This brief records the maximum gap near the Fermi level and maximum atomic spin moment calculated for 10 point defects in crystals that contain sodium. All values came from PBEsol calculations run in GPAW.

| crystal | crystal structure | defect | max. gap near the Fermi level (eV) | max. spin moment of an atom (μB) |
|---|---|---|---|---|
| Na2Mn3O7 | P-1 | N-doped, cell of 24 atoms | 0.403 | 2.71 |
| NaRhO2 | R-3m | Pt-doped, +0.75% biaxial strain in the (0001) plane, cell of 28 atoms | 0.941 | 0.46 |
| Na3AuS2 | R-3c | H interstitial, cell of 25 atoms | 0.960 | 0.19 |
| NaHO | – | 25% P, sheet | 1.680 | 0.31 |
| BaNa4S2I2 | P4/mmm | 12.5% Te | 2.035 | 0.16 |
| K2Na3F5 | R-3m | H interstitial, cell of 31 atoms | 2.370 | 0.24 |
| KNaTiO3 | C2/c | K vacancy, cell of 35 atoms | 3.670 | 0.05 |
| NaF | rock salt | S-doped, cell of 32 atoms | 4.117 | 0.43 |
| Na6ICl5 | Cmmm | Na vacancy (site 1 of 4), cell of 23 atoms | 4.377 | 0.16 |
| Na2MgC2O6 | R-3 | Mg vacancy, cell of 43 atoms | 4.669 | 0.09 |

In general, the maximum atomic spin moment was smaller where the maximum gap near the Fermi level was larger. An exception appeared between S-doped NaF and the H interstitial in Na3AuS2. The maximum gap near the Fermi level was 4.117 eV for S-doped NaF and 0.960 eV for the H interstitial in Na3AuS2, but the maximum atomic spin moment was 0.43 μB and 0.19 μB, so the maximum atomic spin moment of S-doped NaF was larger.